Below are the volume per atom and density of 14 crystals of the NiAs type. All values were calculated at the SevenNet-0 level with SevenNet 0.13.0.

```
crystal  volume per atom (Å³)  density (g/cm³)
VS                      13.29              5.2
ZrS                     17.93              5.7
TiSe                    17.27              6.1
VSe                     17.67              6.1
GeSn                    25.43              6.2
ZrAs                    20.79              6.6
NbC                     11.40              7.6
CuSn                    19.37              7.8
MoAs                    16.49              8.6
HfS                     17.05             10.3
PtGe                    17.87             12.4
IrSn                    20.07             12.9
PtPb                    23.05             14.5
CoIr                    12.73             16.4
```

I see no clear relation between the density and the volume per atom in this table. The density of a crystal is its mean atomic mass over its volume per atom. If these are expressed in u and Å³, the quotient times 1.6605 yields g/cm³. Of the crystals listed, CoIr has the highest density, at 16.4 g/cm³, while VS has the lowest, at 5.2 g/cm³. TiSe and GeSn are practically equal in density (6.1 g/cm³, 6.2 g/cm³) yet differ clearly in volume per atom (17.27 Å³, 25.43 Å³).